Unnamed-code calculations at the r2SCAN level were carried out for 15 crystals that contain antimony, and the resulting formation energy, minimum direct gap and volume per atom are tabulated below. The column of mean atomic masses is taken from the formulas and does not stem from the calculations.

```
crystal               mean atomic mass (u)  formation energy (eV/atom)  minimum direct gap (eV)  volume per atom (Å³)
Al3Ga2InSb6 (P3m1)                      89                       −0.23                    0.296                30.172
GaSb (R-3m)                             96                       −0.15                    0.342                29.076
SrCaSb (I4/mmm)                         83                       −1.12                    0.394                34.590
GaSb (wurtzite)                         96                       −0.22                    0.408                28.808
Ga4SbAs3 (Cm)                           78                       −0.37                    0.451                24.213
GaIn5SbP5 (Pmm2)                        77                       −0.33                    0.457                26.180
NaCa2Sb3O10 (P4/mmm)                    39                       −1.93                    0.810                13.814
Al4GaSb5 (R3m)                          79                       −0.26                    0.999                29.347
B6Sb5P (P31m)                           59                        0.22                    1.289                16.813
Ba2ScSbO6 (P4/mmm)                      54                       −2.87                    1.399                13.969
Al4SbAs3 (Cm)                           57                       −0.51                    1.540                24.434
Sr2GaSbO6 (I4/m)                        46                       −2.47                    2.248                12.196
Sn2Sb2O7 (Fd-3m)                        54                       −1.45                    2.684                13.238
K4NbSbO6 (P3)                           39                       −2.00                    3.364                17.310
Ba2LaSbO6 (R-3)                         63                       −2.86                    4.911                16.163
```

Of all entries, the volume per atom is largest for SrCaSb (34.590 Å³) and smallest for Sr2GaSbO6 (12.196 Å³). The mean atomic mass is mostly higher where the volume per atom is larger. Against this trend, the mean atomic mass of K4NbSbO6 (39 u) is lower than that of Ba2ScSbO6 (54 u), even though the volume per atom of K4NbSbO6 (17.310 Å³) is larger than that of Ba2ScSbO6 (13.969 Å³). SrCaSb and GaSb (R-3m) also depart from the tendency. Although a larger volume per atom is found for SrCaSb (34.590 Å³ against 29.076 Å³), its mean atomic mass is lower, with 83 u against 96 u for GaSb (R-3m). For the 6 crystals that contain oxygen, the volume per atom averages 14.448 Å³, whereas the remaining crystals average 27.070 Å³. Such calculations give no indication of whether every one of these crystals can be made, and some of them exist only on paper.